Each row holds one of 8 crystals with the zinc-blende structure, with its longitudinal speed of sound and band gap as calculated by optB88-vdW in SIESTA.

```
crystal  longitudinal speed of sound (km/s)  band gap (eV)
HgTe                                  2.913            0.0
InSb                                  3.385            0.0
CdSe                                  3.582            0.5
InAs                                  3.885            0.0
CdS                                   4.141            1.1
AlSb                                  4.655            1.3
InP                                   4.716            0.4
AlN                                  10.492            3.5
```

As a rule, though not without exceptions, the longitudinal speed of sound is higher where the band gap is larger. The tendency does not hold for CdS and InP. Although CdS has a larger band gap (1.1 eV, against 0.4 eV for InP), its longitudinal speed of sound of 4.141 km/s is lower than the 4.716 km/s of InP. For the 3 crystals that contain indium, the band gap averages 0.1 eV, compared with 1.3 eV for the rest.